Crystals that contain oxygen: minimum direct gaps

For this report I calculated the minimum direct gaps of 14 crystals that contain oxygen, using r2SCAN+rVV10 in VASP, and the results are gathered in the table below. All structures had first been relaxed with PBE+D3(BJ), and these relaxed structures were then used for the calculations. Unlike the other columns, the mean atomic mass comes straight from the formula rather than from the calculations.

\begin{tabular}{lrr}
\hline
crystal & mean atomic mass (u) & minimum direct gap (eV) \\
\hline
ScBiO3 (Pmm2) & 60 & 1.36 \\
Zn2CdSnO4 (Imm2) & 53 & 1.39 \\
KNbSb2O6 (P4mm) & 47 & 1.43 \\
TaVMo2O11 (R3m) & 40 & 1.55 \\
LaBiO3 (Pmm2) & 79 & 2.00 \\
WO3 (Cmcm) & 58 & 2.06 \\
HfSO (P-4m2) & 76 & 2.07 \\
Sn3PbO4 (Pmm2) & 78 & 2.08 \\
SbBrO (P4/nmm) & 73 & 2.28 \\
PbO (Pbcm) & 112 & 2.51 \\
MgPbO2 (P4mm) & 66 & 2.57 \\
SbOF (P2\_1/c) & 52 & 3.33 \\
HfSb2H2O6 (P-3m1) & 47 & 3.41 \\
Ca3Ga2Cl2O5 (I4/mmm) & 34 & 4.06 \\
\hline
\end{tabular}

Ca3Ga2Cl2O5 comes out with the largest minimum direct gap in the table, 4.06 eV, whilst ScBiO3 has the smallest minimum direct gap, 1.36 eV. I could not find a clear connection between the minimum direct gap and the mean atomic mass in these results.